All values in the table below are results of calculations with PBE in VASP 6.6.1. They give the formation energy, band gap and effective hole mass of 9 crystals that contain thallium.

```json
[
  {"crystal": "GaTlTeS", "structure": "Pm", "formation energy (eV/atom)": -0.2155, "band gap (eV)": 0.308, "hole mass (mₑ)": 0.9},
  {"crystal": "Ga2Tl2Te3Se", "structure": "Fmm2", "formation energy (eV/atom)": -0.4101, "band gap (eV)": 0.531, "hole mass (mₑ)": 0.5},
  {"crystal": "TlAgSe", "structure": "Pnma", "formation energy (eV/atom)": -0.2439, "band gap (eV)": 0.604, "hole mass (mₑ)": 0.5},
  {"crystal": "TlAu3O2", "structure": "P-3m1", "formation energy (eV/atom)": -0.1258, "band gap (eV)": 0.718, "hole mass (mₑ)": 0.7},
  {"crystal": "ZnTl2SnS4", "structure": "C2/m", "formation energy (eV/atom)": -0.4208, "band gap (eV)": 0.771, "hole mass (mₑ)": 0.5},
  {"crystal": "CsTlCl3", "structure": "Fm-3m", "formation energy (eV/atom)": -1.3497, "band gap (eV)": 1.031, "hole mass (mₑ)": 0.6},
  {"crystal": "TaNbTl6O8", "structure": "Amm2", "formation energy (eV/atom)": -1.5807, "band gap (eV)": 1.164, "hole mass (mₑ)": 0.6},
  {"crystal": "Cs2InTlCl6", "structure": "Fm-3m", "formation energy (eV/atom)": -1.5256, "band gap (eV)": 2.512, "hole mass (mₑ)": 0.7},
  {"crystal": "TlBiF4", "structure": "P-42_1m", "formation energy (eV/atom)": -2.2215, "band gap (eV)": 3.729, "hole mass (mₑ)": 0.9}
]
```

The largest band gap in the table belongs to TlBiF4, with 3.729 eV, and the smallest to GaTlTeS, with 0.308 eV. The formation energy and the band gap tend to move in opposite directions across the table. Of TlAu3O2 and Ga2Tl2Te3Se, it is TlAu3O2 that has the higher formation energy (-0.1258 eV/atom, against -0.4101 eV/atom for Ga2Tl2Te3Se). Its band gap, however, is larger: 0.718 eV against 0.531 eV.